## Effective electron mass and mean nearest-neighbour distance of crystals of space group R-3m that contain oxygen

This report covers 19 crystals of space group R-3m that contain oxygen. Their effective electron mass and mean nearest-neighbour distance were obtained from r2SCAN calculations carried out with VASP.

```
crystal     electron mass (mₑ)  mean nearest-neighbour distance (Å)
NiO                        1.1                                 2.08
Cs2CdSe2O6                 0.6                                 2.04
SrZnO2                     0.5                                 1.95
Mg3Zn2O5                   0.3                                 2.10
KBiO2                      0.4                                 2.52
MgZnO2                     0.3                                 2.11
LaCuO2                     0.8                                 1.96
Mg2Sc3AlO8                 1.1                                 1.99
AlAuO2                     0.6                                 1.97
Mg3ZnO4                    0.4                                 2.10
LaCdPO                     0.6                                 2.45
Y4Zr3HfO14                 0.7                                 2.13
Rb2PbSeSO6                 0.5                                 1.96
LaY3Zr4O14                 0.8                                 2.14
GeSnO4                     0.3                                 1.77
LiCrO2                     1.2                                 2.03
GaIn3Cd2O8                 0.2                                 2.10
MgNiO2                     1.4                                 2.09
Sc4Cu3AgO8                 0.7                                 1.94
```

The mean nearest-neighbour distance does not follow the effective electron mass in any clear way across these crystals. KBiO2 has the largest mean nearest-neighbour distance in the table, at 2.52 Å, and GeSnO4 has the smallest mean nearest-neighbour distance, at 1.77 Å. A word of caution: whether each of these crystals can be made is not something these calculations show. Some exist only on paper.